## Films that contain silver compared by mean nearest-neighbour distance and electron affinity

The table lists 7 films that contain silver with their mean nearest-neighbour distance and electron affinity. All values come from r2SCAN+D4 calculations run in the unnamed code.

| crystal | crystal structure | film | mean nearest-neighbour distance (Å) | electron affinity (eV) |
|---|---|---|---|---|
| Ag2O3(110) | Fdd2 | 16.2 Å | 1.981 | 6.069 |
| KAg2AsO4(100) | I-42m | 14.7 Å | 1.969 | 4.550 |
| Ag2S3(100) | Fdd2 | 12.0 Å | 2.225 | 4.395 |
| InAg2BS4(100) | I-4 | 8.3 Å | 2.117 | 4.390 |
| Ga2AgAsSe2(100) | I-4m2 | 4.0 Å | 2.374 | 4.130 |
| AgGaS2(110) | I-42d | 8.2 Å | 2.294 | 4.035 |
| Li4CuAgSb2(11-20) | R3m | 11.5 Å | 2.636 | 3.126 |

In the table, Li4CuAgSb2(11-20) has the largest mean nearest-neighbour distance. That value is 2.636 Å. At the other end sits KAg2AsO4(100), with 1.969 Å. Put the electron affinity next to the mean nearest-neighbour distance. Where the electron affinity is larger, the mean nearest-neighbour distance is mostly smaller. Compare Ag2O3(110) with KAg2AsO4(100). The electron affinity is 6.069 eV for Ag2O3(110) and 4.550 eV for KAg2AsO4(100). The mean nearest-neighbour distance is 1.981 Å for Ag2O3(110) and 1.969 Å for KAg2AsO4(100). So here the trend breaks, since the mean nearest-neighbour distance of Ag2O3(110) is larger.